## Point defects in crystals that contain oxygen: calculated maximum shift of a host atom, maximum atomic spin moment and outward shift of the neighbours

Calculations with the unnamed plane-wave code at the PBE level supply the maximum shift of a host atom, maximum atomic spin moment and outward shift of the neighbours of the 10 point defects in crystals that contain oxygen assembled in the table.

```
crystal,crystal structure,defect,max. shift of a host atom (Å),max. spin moment of an atom (μB),mean outward shift of neighbours (Å)
MnNi6O8,Fm-3m,"Mn-on-Ni antisite, cell of 30 atoms",0.0,3.729,0.03
MgCoO2,Pmn2_1,"Co vacancy, cell of 31 atoms",0.4,2.449,0.30
SrCrO3,cubic perovskite,"O vacancy, cell of 39 atoms",0.1,1.597,0.14
MgZnGe4O10,Amm2,"Ge vacancy (site 2 of 2), cell of 47 atoms",1.0,0.822,0.29
HfO2,Pca2_1,"Hf vacancy, cell of 23 atoms",0.8,0.720,0.26
YTaO4,P2/c,"Y vacancy, cell of 23 atoms",0.3,0.441,0.16
SrCeO3,P3m1,"Sr vacancy, cell of 44 atoms",0.3,0.425,0.13
Ba2CaMoO6,I4/m,"Ba vacancy, cell of 29 atoms",0.3,0.421,0.09
Cd2GeSnO6,R3,"Sn vacancy, cell of 39 atoms",0.7,0.317,0.13
CaCrO4,I4_1/amd,"Ca vacancy, cell of 35 atoms",0.1,0.142,0.06
```

The data suggest that the maximum shift of a host atom is generally larger in crystals whose outward shift of the neighbours is larger. One pair that goes against it is the O vacancy in SrCrO3 and the Ba vacancy in Ba2CaMoO6. Although the O vacancy in SrCrO3 has the larger outward shift of the neighbours, 0.14 Å compared with 0.09 Å, its maximum shift of a host atom of 0.1 Å is smaller than the 0.3 Å of the Ba vacancy in Ba2CaMoO6. Of the crystals in the table, the Co vacancy in MgCoO2 has the largest outward shift of the neighbours, at 0.30 Å, while the Mn-on-Ni antisite in MnNi6O8 has the smallest, at 0.03 Å.